## Band gaps for a set of crystals of three elements

Using the unnamed code with LDA, we calculated the band gaps of 11 crystals of three elements. Here are the numbers. The mean atomic mass in the table comes straight from the formula, not from the calculations.

```
crystal                    band gap (eV)  mean atomic mass (u)
LaPt4Ge12 (Im-3)                     0.0                 105.3
LaIr2Si2 (I4/mmm)                    0.0                 115.9
SrCu2Sb2 (P4/nmm)                    0.0                  91.6
LiInTe2 (chalcopyrite)               1.4                  94.2
Hf2N2O (C2/m)                        1.9                  80.2
Cs2HfI6 (Fm-3m)                      2.0                 134.0
TaO2F (P4_2/mmc)                     2.1                  58.0
LiTaO3 (P4/mbm)                      2.4                  47.2
ScOF (P4/nmm)                        4.4                  26.7
SrWO4 (I4_1/a)                       4.4                  55.9
CsSrF3 (cubic perovskite)            6.3                  55.5
```

The band gap and the mean atomic mass mostly move in opposite directions here. A crystal with a larger band gap usually has a lower mean atomic mass. One exception is Cs2HfI6 compared with SrCu2Sb2: Cs2HfI6 has the larger band gap of the two (2.0 eV against 0.0 eV), yet its mean atomic mass is higher (134.0 u against 91.6 u). Among the 3 crystals that contain fluorine, the mean band gap comes to 4.3 eV. The other crystals reach a mean of 1.5 eV.